# Values of band gap and volume per atom calculated for crystals that contain selenium

The band gap and volume per atom reported here for 7 crystals that contain selenium are calculated values. They were obtained with CP2K, using PBE.

| crystal | structure | band gap (eV) | volume per atom (Å³) |
|---|---|---|---|
| La2Se2S | P-6m2 | 1.044 | 35.41 |
| Cu2ZnSnSe4 | I-42m | 0.000 | 24.34 |
| PbSe | P6_3/mmc | 1.092 | 37.01 |
| Zr2HfTiSe8 | I-42m | 0.239 | 24.07 |
| SiSnSe4 | I-4 | 1.537 | 31.07 |
| Pb3SeS2 | Immm | 0.449 | 28.05 |
| Pb2TeSe | P2/m | 0.497 | 32.65 |

Where the volume per atom is larger, the band gap is mostly larger too. Counter to this tendency, the band gap of La2Se2S (1.044 eV) is smaller than that of SiSnSe4 (1.537 eV), even though the volume per atom of La2Se2S is larger (35.41 Å³ vs 31.07 Å³). The band gap ranges from 0.000 eV for Cu2ZnSnSe4 to 1.537 eV for SiSnSe4.